### Calculated elastic constant C11, net spin moment per atom and bulk modulus of crystals with the rock-salt structure

The table lists the elastic constant C11, net spin moment per atom and bulk modulus of 11 crystals with the rock-salt structure, all calculated with PBEsol in VASP.

| crystal | C11 (GPa) | net moment per atom (μB) | bulk modulus (GPa) |
|---|---|---|---|
| FeO | 316.03 | 2.0 | 210.6 |
| EuO | 244.75 | 3.4 | 114.5 |
| GdP | 212.66 | 3.5 | 86.3 |
| NdS | 203.36 | 1.8 | 75.1 |
| GdAs | 195.71 | 3.5 | 79.2 |
| VSe | 185.10 | 1.4 | 79.8 |
| SmS | 184.20 | 2.9 | 67.5 |
| EuS | 168.07 | 3.5 | 62.5 |
| EuSe | 142.27 | 3.5 | 52.3 |
| GdBi | 142.11 | 3.5 | 56.1 |
| EuTe | 112.56 | 3.5 | 40.1 |

As a rule, though not without exceptions, a higher bulk modulus goes with a higher elastic constant C11 in this table. Compare VSe with NdS: a higher bulk modulus for VSe (79.8 GPa against 75.1 GPa) comes with a lower elastic constant C11 (185.10 GPa against 203.36 GPa). FeO has the highest bulk modulus in the table, 210.6 GPa, and EuTe has the lowest, at 40.1 GPa.